**Crystals that contain tantalum: density of states near the Fermi level and Fermi velocity**

Below are density of states near the Fermi level and Fermi velocity for 13 crystals that contain tantalum. These are calculated values, obtained with PBEsol in VASP. The crystal structures were relaxed beforehand with PBE. Unlike the other columns, the mean atomic mass follows directly from the formula.

```
crystal,structure,mean atomic mass (u),DOS within 0.2 eV of the Fermi level (states/eV per atom),mean Fermi velocity (×10⁵ m/s)
TaNbN2,P-6m2,75.5,0.197,4.34
ZrTaC2,P4/mmm,74.0,0.289,7.35
ZrTaCN,R3m,74.5,0.305,7.40
TaWN2,P-3m1,98.2,0.405,6.04
TaWN2,P-6m2,98.2,0.413,5.64
TaW2,Fmmm,182.9,0.461,7.58
TaVC2,P4/mmm,64.0,0.510,5.13
Ta2RuRe,Heusler,162.3,0.672,4.47
TiTaN2,Imm2,64.2,0.676,2.44
TiTaRu2,P4/mmm,107.7,0.838,2.94
TaVSiC,R3m,68.0,0.902,3.48
TaAlNiRu,P4mm,91.9,0.909,3.00
ScTa2V,Pmm2,114.4,1.144,3.00
```

For TaW2 the Fermi velocity is 7.58 ×10⁵ m/s, the highest value here. For TiTaN2 it is 2.44 ×10⁵ m/s, the lowest value. The Fermi velocity and the density of states near the Fermi level tend to move in opposite directions in this table. TaW2 and TaNbN2 go against this tendency. TaW2 has the higher Fermi velocity of the two (7.58 ×10⁵ m/s against 4.34 ×10⁵ m/s). Yet its density of states near the Fermi level is higher: 0.461 states/eV per atom against 0.197 states/eV per atom. The mean Fermi velocity is 6.42 ×10⁵ m/s for crystals that contain tungsten, of which there are 3. For the rest it is 4.35 ×10⁵ m/s.